## Results for crystals of space group R32: formation energy and minimum direct gap

The following table holds formation energy and minimum direct gap of 7 crystals of space group R32, as computed with PBEsol in GPAW. The mean atomic mass follows from the formula of each crystal and is no output of the calculations. Some of these crystals exist only on paper, and calculations like these do not show which of them can be made.

| crystal | formation energy (eV/atom) | mean atomic mass (u) | minimum direct gap (eV) |
|---|---|---|---|
| Y2TiPbO6 | -2.719 | 53 | 1.6 |
| Sc2ZrPbO6 | -2.884 | 48 | 2.3 |
| Y2TiSnO6 | -2.714 | 44 | 1.0 |
| SrY2TiO6 | -3.109 | 41 | 2.4 |
| Y2TiGeO6 | -2.689 | 39 | 0.8 |
| CaSc2ZrO6 | -3.328 | 32 | 3.1 |
| CaTiCo2O6 | -1.893 | 30 | 0.3 |

The formation energy and the minimum direct gap put the crystals in precisely opposite order. For the formation energy, CaTiCo2O6 leads the table with -1.893 eV/atom, and CaSc2ZrO6 comes last with -3.328 eV/atom. The formation energy declines steadily down the group: Y2TiGeO6 -2.689 eV/atom, Y2TiSnO6 -2.714 eV/atom, Y2TiPbO6 -2.719 eV/atom. Only one element differs between neighbours.